Below are 8 crystals of space group P6_3/mmc. For each, the density of states near the Fermi level, formation energy and mean nearest-neighbour distance are given. The values come from r2SCAN calculations in VASP 6.6.1.

```
crystal  DOS within 0.2 eV of the Fermi level (states/eV per atom)  formation energy (eV/atom)  mean nearest-neighbour distance (Å)
Zr2AgC                                                         0.8                       −0.54                                2.490
MgGaAu2                                                        0.2                       −0.45                                2.707
Mg2PtSn                                                        0.2                       −0.61                                2.709
Mo3Ge                                                          0.6                        0.03                                2.713
ScGaGe                                                         0.5                       −0.42                                2.714
LaAl3                                                          0.3                        0.23                                2.862
Mg3Zn                                                          0.3                       −0.04                                2.947
Ag3Sn                                                          0.3                        0.02                                2.957
```

The mean nearest-neighbour distance ranges from 2.490 Å for Zr2AgC to 2.957 Å for Ag3Sn. In most cases a higher formation energy goes with a larger mean nearest-neighbour distance. This is a tendency, not a law.

Not every pair fits. For Mo3Ge the formation energy is 0.03 eV/atom and the mean nearest-neighbour distance is 2.713 Å. For Mg3Zn they are −0.04 eV/atom and 2.947 Å. The mean nearest-neighbour distance of Mo3Ge is smaller, although its formation energy is higher. LaAl3 is also an exception. Its formation energy is higher than that of Ag3Sn, 0.23 eV/atom against 0.02 eV/atom. Yet its mean nearest-neighbour distance is smaller: 2.862 Å against 2.957 Å.